Using SevenNet-l3i5 in SevenNet, we calculated the formation energy, volume per atom and density of 7 crystals that contain oxygen, which the table below summarizes. The mean atomic mass follows from the formula alone and does not depend on the calculations.

```
crystal    structure  formation energy (eV/atom)  volume per atom (Å³)  density (g/cm³)  mean atomic mass (u)
YScSi2O7          C2                     -3.1919                  12.5            3.643                  27.5
La2YAlO6      P4/mmm                     -3.0598                  13.7            5.950                  49.0
LaAl2SbO6      I-42m                     -2.6124                  10.9            6.235                  41.1
MgCO3           Pnma                     -2.0188                  10.0            2.809                  16.9
AlCuO2         I-42d                     -1.8644                  11.4            4.472                  30.6
Zn5CdO6         P3m1                     -1.3431                  13.1            5.648                  44.6
CsInSn2O6     P4/mmm                     -1.2807                  14.1            6.835                  58.1
```

Where the mean atomic mass is higher, the volume per atom is usually larger too. LaAl2SbO6 departs from this trend. Its mean atomic mass is higher than that of YScSi2O7 (41.1 u against 27.5 u), yet its volume per atom is smaller (10.9 Å³ against 12.5 Å³). CsInSn2O6 has the largest volume per atom in the table, and MgCO3 has the smallest volume per atom. Whether each of these crystals can be synthesised is not established by such calculations. Some of them exist only on paper.